For 10 crystals that contain nickel, the table gives the density, net spin moment per atom and volume per atom. The calculations used PBEsol as implemented in VASP 6.6.1. Mean atomic masses are taken from the formulas, not from the calculations.

```
crystal	structure	density (g/cm³)	mean atomic mass (u)	net moment per atom (μB)	volume per atom (Å³)
Fe4CoNi3	P4mm	8.84	57	1.635	10.763
FeNi3	P4/mmm	9.11	58	1.075	10.564
MnFe2CoNi6Pd6	I4mm	10.21	76	1.062	12.357
FeCoNi6	Fm-3m	9.24	58	1.011	10.493
Co2NiAg	R3m	9.79	71	0.965	12.063
VFeNi6	Fm-3m	8.88	57	0.612	10.729
RbNiCl3	P6_3/mmc	3.50	50	0.400	23.790
CoNi2PtRu4	P4/mmm	12.88	97	0.313	12.498
Ba3Ta2NiO9	P-3m1	8.14	65	0.133	13.282
Al2NiPt5	I4/mmm	16.12	136	0.056	14.011
```

Where the volume per atom is larger, the net spin moment per atom is usually smaller. The tendency does not hold for Fe4CoNi3 and FeCoNi6. Although the volume per atom of Fe4CoNi3 is larger (10.763 Å³ against 10.493 Å³), its net spin moment per atom is larger (1.635 μB against 1.011 μB). A second deviation occurs for MnFe2CoNi6Pd6 and VFeNi6. Although the volume per atom of MnFe2CoNi6Pd6 is larger (12.357 Å³ against 10.729 Å³), its net spin moment per atom is larger (1.062 μB against 0.612 μB). For the 5 crystals that contain iron, the mean net spin moment per atom is 1.079 μB, against 0.373 μB for the rest.